The table below lists the effective hole mass and formation energy of 9 crystals of space group C2/m, calculated with PBE in GPAW 26.7.0. The mean atomic mass column is derived from the formula of each crystal, not calculated.

| crystal | mean atomic mass (u) | hole mass (mₑ) | formation energy (eV/atom) |
|---|---|---|---|
| Sc4Al3N7 | 25.63 | 0.44 | -1.508 |
| LiTl2Bi3Se6 | 126.37 | 0.31 | -0.515 |
| Cu7AuO4 | 58.82 | 0.52 | -0.311 |
| MgTiO3 | 24.03 | 2.64 | -2.862 |
| Pb6Se5O | 137.84 | 0.13 | -0.569 |
| Sr2InSbN4 | 58.48 | 0.77 | -0.123 |
| Sc5InN6 | 35.30 | 0.49 | -1.517 |
| Mg9ZnCd2O12 | 29.21 | 1.03 | -2.249 |
| Li12IBr2Cl9 | 28.71 | 0.79 | -1.750 |

The formation energy ranges from -2.862 eV/atom for MgTiO3 to -0.123 eV/atom for Sr2InSbN4. In general, the higher the mean atomic mass, the higher the formation energy, although the trend is not strict. The trend does not hold for every pair. Pb6Se5O has the higher mean atomic mass (137.84 u against 58.48 u), yet its formation energy is lower than that of Sr2InSbN4 (-0.569 eV/atom against -0.123 eV/atom).